**Calculated mean nearest-neighbour distance and formation energy for crystals of space group I-4m2**

For 13 crystals of space group I-4m2, mean nearest-neighbour distance and formation energy were calculated with PBEsol using the unnamed code. The results are listed below.

```
crystal     mean nearest-neighbour distance (Å)  formation energy (eV/atom)
TiWO4                                    1.9497                      -2.467
VSbO4                                    1.9942                      -1.761
Ti4CN2                                   2.0583                      -1.439
CsNaOs4O12                               2.0233                      -1.239
Sc2AlGa2N5                               1.9762                      -1.124
TiTa2NbC4                                2.1912                      -0.775
Sc2Ga2SbN5                               2.0526                      -0.642
Cd5TeS4                                  2.5587                      -0.571
MnCoB2                                   1.9448                      -0.490
MgHg4Te5                                 2.8091                      -0.273
Ga2InSb3                                 2.6850                      -0.089
Ga3In2Sb5                                2.6933                      -0.085
TiCu2Ag                                  2.6662                       0.040
```

Values of mean nearest-neighbour distance range from 1.9448 Å for MnCoB2 to 2.8091 Å for MgHg4Te5. The table shows a tendency for formation energy to be higher where mean nearest-neighbour distance is larger. Compare Ti4CN2 and MnCoB2: Ti4CN2 has the larger mean nearest-neighbour distance (2.0583 Å, 1.9448 Å), yet its formation energy of -1.439 eV/atom is lower than that of MnCoB2, -0.490 eV/atom. TiWO4 and MnCoB2 have nearly the same mean nearest-neighbour distance, 1.9497 Å and 1.9448 Å, but clearly different formation energy: -2.467 eV/atom against -0.490 eV/atom.